# Calculated density of states near the Fermi level and volume per atom of crystals that contain mercury

For 11 crystals that contain mercury, the density of states near the Fermi level and volume per atom were calculated with LDA using CP2K 2026.2, and the results are collected in the table below. Unlike the other columns, the mean atomic mass requires no calculation, as it is fixed by the formula.

| crystal | mean atomic mass (u) | DOS within 0.2 eV of the Fermi level (states/eV per atom) | volume per atom (Å³) |
|---|---|---|---|
| Hg2Pb (P6/mmm) | 202.79 | 0.32 | 24.301 |
| LaHg2 (P6/mmm) | 180.03 | 0.66 | 24.673 |
| InHg (R-3m) | 157.70 | 0.40 | 23.816 |
| HgPbSeS (P4/mmm) | 129.71 | 0.27 | 23.379 |
| HgTe2C (R3m) | 116.95 | 0.48 | 23.395 |
| Zn2HgSn (F-43m) | 112.52 | 0.37 | 19.639 |
| Zn2InHg (F-43m) | 111.54 | 0.35 | 19.267 |
| GaHgSeS (R3m) | 95.34 | 0.52 | 22.664 |
| HgPbF6 (P4/mmm) | 65.22 | 0.12 | 19.695 |
| Mg2ZnHgO4 (P4/mmm) | 47.32 | 0.10 | 10.978 |
| HgSiF6 (P4/mmm) | 42.83 | 0.08 | 17.387 |

Sorting the table by volume per atom shows the density of states near the Fermi level generally increasing as well, with some exceptions. The tendency does not hold for Hg2Pb and GaHgSeS. The volume per atom is 24.301 Å³ for Hg2Pb and 22.664 Å³ for GaHgSeS, while the density of states near the Fermi level is 0.32 states/eV per atom and 0.52 states/eV per atom respectively, so the density of states near the Fermi level of Hg2Pb is lower. Zn2HgSn and HgPbF6 have almost the same volume per atom (19.639 Å³ and 19.695 Å³) but clearly different values of density of states near the Fermi level (0.37 states/eV per atom and 0.12 states/eV per atom). The highest density of states near the Fermi level in the table belongs to LaHg2, at 0.66 states/eV per atom, and the lowest to HgSiF6, at 0.08 states/eV per atom.